## Crystals that contain aluminium and their minimum optical phonon frequency and density

Below, 8 crystals that contain aluminium are listed together with their minimum optical phonon frequency and density. All values were obtained from calculations with PBE in VASP.

| crystal | structure | min. optical phonon at Γ (cm⁻¹) | density (g/cm³) |
|---|---|---|---|
| Al2Pt | P4/mmm | 131.36 | 7.73 |
| AlIn4As5 | R3m | 31.88 | 5.04 |
| Al2Ga2InSb5 | Imm2 | 38.84 | 4.86 |
| AlSn | WC type | 122.29 | 4.76 |
| Cs3NbAl2C3 | P-62m | -43.69 | 4.67 |
| AlGaSbAs | Cm | 43.41 | 4.56 |
| Al5Ni2 | R-3m | 67.00 | 4.19 |
| AlBP2 | R3m | 137.70 | 2.56 |

Within this set, the density gives no clear indication of the minimum optical phonon frequency. Although the density is almost equal for AlSn (4.76 g/cm³) and Cs3NbAl2C3 (4.67 g/cm³), the minimum optical phonon frequency differs markedly, being 122.29 cm⁻¹ and -43.69 cm⁻¹ respectively. With 137.70 cm⁻¹, the minimum optical phonon frequency of AlBP2 is the highest in the table. That of Cs3NbAl2C3, -43.69 cm⁻¹, is the lowest. PBE typically gives volumes slightly larger than measured, so that the densities obtained are slightly too low. In the table, negative phonon frequencies denote imaginary frequencies, which indicate that the structure is not stable in this form.